Each of the 10 films with (110) faces in this table has its ionisation energy and minimum direct gap given, calculated with PBE in SIESTA. The geometries come from an earlier relaxation with r2SCAN, not from the method used for the values.

| crystal | crystal structure | film | ionisation energy (eV) | minimum direct gap (eV) |
|---|---|---|---|---|
| ZrCoSb(110) | half-Heusler | 4.3 Å | 3.601 | 0.44 |
| YN(110) | rock salt | 10.3 Å | 2.456 | 0.61 |
| GaSb(110) | zinc blende | 11.0 Å | 4.380 | 0.85 |
| Sc4InN5(110) | I4/mmm | 9.1 Å | 3.617 | 0.86 |
| Cs2PtBr6(110) | Fm-3m | 15.6 Å | 6.160 | 1.19 |
| AlAs(110) | zinc blende | 10.0 Å | 5.225 | 1.30 |
| Al2AsP(110) | Pmn2_1 | 10.2 Å | 5.335 | 1.85 |
| GeO2(110) | rutile | 6.3 Å | 7.886 | 1.94 |
| Ba2YNbO6(110) | Fm-3m | 6.0 Å | 4.725 | 2.66 |
| MgO(110) | zinc blende | 6.5 Å | 5.282 | 3.19 |

The ionisation energy ranges from 2.456 eV for YN(110) up to 7.886 eV for GeO2(110). Crystals with a higher ionisation energy mostly have a larger minimum direct gap too. Cs2PtBr6(110) and Ba2YNbO6(110) go against this. Cs2PtBr6(110) has the higher ionisation energy, 6.160 eV to 4.725 eV, while its minimum direct gap of 1.19 eV is smaller than the 2.66 eV of Ba2YNbO6(110).